The table below lists the surface energy and mean nearest-neighbour distance of 8 films with (001) faces, calculated with MACE-MPA-0 in MACE.

| crystal | crystal structure | film | surface energy (J/m²) | mean nearest-neighbour distance (Å) |
|---|---|---|---|---|
| HfTiO4(001) | P2_1 | 5.0 Å | 2.129 | 1.958 |
| Ti2C(001) | Fd-3m | 8.5 Å | 2.150 | 2.079 |
| Ru2Si(001) | Pnma | 3.7 Å | 2.442 | 2.373 |
| InAs(001) | Pa-3 | 11.3 Å | 0.390 | 2.643 |
| Sn(001) | Cmce | 12.9 Å | 0.296 | 3.142 |
| NiPd(001) | C2/m | 4.3 Å | 1.642 | 2.493 |
| LaSb(001) | rock salt | 16.1 Å | 0.475 | 3.233 |
| TiCr2Si6(001) | C222 | 6.3 Å | 1.910 | 2.494 |

Crystals with a higher surface energy mostly have a smaller mean nearest-neighbour distance. Compared with HfTiO4(001), Ru2Si(001) has the higher surface energy (2.442 J/m² against 2.129 J/m²), but its mean nearest-neighbour distance, 2.373 Å, is larger than the 1.958 Å of HfTiO4(001). For surface energy, the extremes are Ru2Si(001) with 2.442 J/m² and Sn(001) with 0.296 J/m². Averaged over the 3 crystals that contain titanium, the surface energy is 2.063 J/m², compared with 1.049 J/m² for the rest.